### Defect formation energy and density of states near the Fermi level for a set of point defects in crystals that contain aluminium

Listed here are 6 point defects in crystals that contain aluminium together with their defect formation energy and density of states near the Fermi level. The calculations used PBE as implemented in ABINIT.

```
crystal,crystal structure,defect,defect formation energy (eV),DOS within 0.4 eV of the Fermi level (states/eV per atom)
AlMo3,Pm-3n,"Mo vacancy, cell of 31 atoms",3.10,0.6
Al2Ir,P4/mmm,"Ir vacancy, cell of 23 atoms",2.53,0.4
Zr4Al3,P6/mmm,"Zr vacancy (8-fold site), cell of 27 atoms",1.50,0.7
Al10WMo,P312,"Mo-on-Al antisite (site 5 of 5), cell of 36 atoms",0.96,0.3
BaAl4,Immm,"Al vacancy (4-fold site), −3% biaxial strain in the (100) plane, cell of 24 atoms",0.72,0.3
Al2Ga2AsN3,P3m1,"Ga vacancy (next to 1 N), cell of 31 atoms",-2.21,0.1
```

Defect formation energy ranges from −2.21 eV for the Ga vacancy in Al2Ga2AsN3 up to 3.10 eV for the Mo vacancy in AlMo3. On the whole, density of states near the Fermi level follows defect formation energy: where the defect formation energy is higher, the density of states near the Fermi level tends to be higher. The trend does not hold for the Mo vacancy in AlMo3 and the Zr vacancy in Zr4Al3. Although the defect formation energy of the Mo vacancy in AlMo3 is higher (3.10 eV versus 1.50 eV), its density of states near the Fermi level is lower (0.6 states/eV per atom versus 0.7 states/eV per atom). Defect energies here are for neutral defects, with atoms exchanged with the pure elements.